# The minimum direct gap, formation energy and mean nearest-neighbour distance of crystals that contain silicon

Calculations with r2SCAN in VASP give the minimum direct gap, formation energy and mean nearest-neighbour distance of 10 crystals that contain silicon, collected in the table.

\begin{tabular}{lrrr}
\hline
crystal & minimum direct gap (eV) & formation energy (eV/atom) & mean nearest-neighbour distance (Å) \\
\hline
Ge2SiN4 (P2\_1/m) & 3.5 & -0.57 & 1.774 \\
Si7Ge (Pm) & 0.6 & 0.02 & 2.355 \\
ZrSi3O8 (P-4m2) & 5.2 & -3.11 & 1.639 \\
ThHfSi2O8 (I-4m2) & 5.5 & -3.53 & 1.737 \\
TiSiO4 (P-6m2) & 4.4 & -3.13 & 1.661 \\
Si5Ge7 (Cm) & 0.6 & 0.01 & 2.388 \\
ZrSi2O6 (Immm) & 2.7 & -2.41 & 1.737 \\
HfSiO4 (R-3m) & 2.2 & -2.70 & 1.942 \\
Si7GeC8 (F-43m) & 1.8 & -0.27 & 1.889 \\
HfSiO4 (P-42\_1m) & 3.7 & -3.24 & 1.831 \\
\hline
\end{tabular}

Si7Ge has the highest formation energy in the table at 0.02 eV/atom, while ThHfSi2O8 has the lowest at -3.53 eV/atom. Crystals with a larger minimum direct gap tend to have a lower formation energy. Ge2SiN4 departs from this trend: its minimum direct gap of 3.5 eV exceeds the 2.2 eV of HfSiO4 (R-3m), yet its formation energy of -0.57 eV/atom is higher than the -2.70 eV/atom of HfSiO4 (R-3m). The comparison of ZrSi3O8 with HfSiO4 (P-42_1m) shows the same kind of deviation, as ZrSi3O8 has a larger minimum direct gap, 5.2 eV compared with 3.7 eV, and nevertheless a higher formation energy, -3.11 eV/atom compared with -3.24 eV/atom. A mean formation energy of -0.20 eV/atom is found for the 4 crystals that contain germanium, against -3.02 eV/atom for all others.